Table of transverse speed of sound and mean nearest-neighbour distance for crystals of space group Amm2

The following table gives transverse speed of sound and mean nearest-neighbour distance for 8 crystals of space group Amm2. The values were obtained with PBEsol, as implemented in VASP 6.6.1.

| crystal | transverse speed of sound (km/s) | mean nearest-neighbour distance (Å) |
|---|---|---|
| GaB3Sb4 | 3.1 | 2.32 |
| Cd4TeSeS2 | 1.7 | 2.58 |
| Ga2In2Sb3P | 2.1 | 2.58 |
| TaNb2CN2 | 4.5 | 2.22 |
| Ca2ZnAg | 2.0 | 2.90 |
| GaIn3As2P2 | 2.5 | 2.50 |
| Si7Ge | 4.7 | 2.36 |
| NaNbO3 | 3.2 | 2.02 |

Of the crystals listed, Ca2ZnAg has the largest mean nearest-neighbour distance (2.90 Å) and NaNbO3 the smallest (2.02 Å). As a tendency, the mean nearest-neighbour distance is smaller for the crystals with a higher transverse speed of sound. Si7Ge does not follow this tendency: its transverse speed of sound is higher than that of NaNbO3 (4.7 km/s compared with 3.2 km/s), yet its mean nearest-neighbour distance is larger (2.36 Å compared with 2.02 Å). These calculations do not show whether all of these crystals can be made, and some exist only on paper.